The table below lists the Poisson's ratio and lattice parameter a of 8 crystals of space group P3m1 that contain carbon, all calculated with r2SCAN in the unnamed code.

```
crystal,Poisson's ratio,a (Å)
ZrHf2CN2,0.21,3.248
Zr3HfAl2C2,0.19,3.305
Ta2VMoC2,0.28,3.052
TiTa3Al2C2,0.22,3.064
TiWSiC3,0.38,3.177
Zr2HfC2N,0.20,3.288
VSiC2,0.29,3.106
Hf2TaC2N,0.22,3.223
```

One trend stands out: when the Poisson's ratio is higher, the lattice parameter a is in most cases smaller. Exceptions do occur, such as TiWSiC3 compared with Ta2VMoC2. With 0.38 against 0.28, TiWSiC3 has the higher Poisson's ratio, but its lattice parameter a (3.177 Å) is larger than that of Ta2VMoC2 (3.052 Å). Looking down the column, Zr3HfAl2C2 has the largest lattice parameter a in the table (3.305 Å), while Ta2VMoC2 has the smallest (3.052 Å).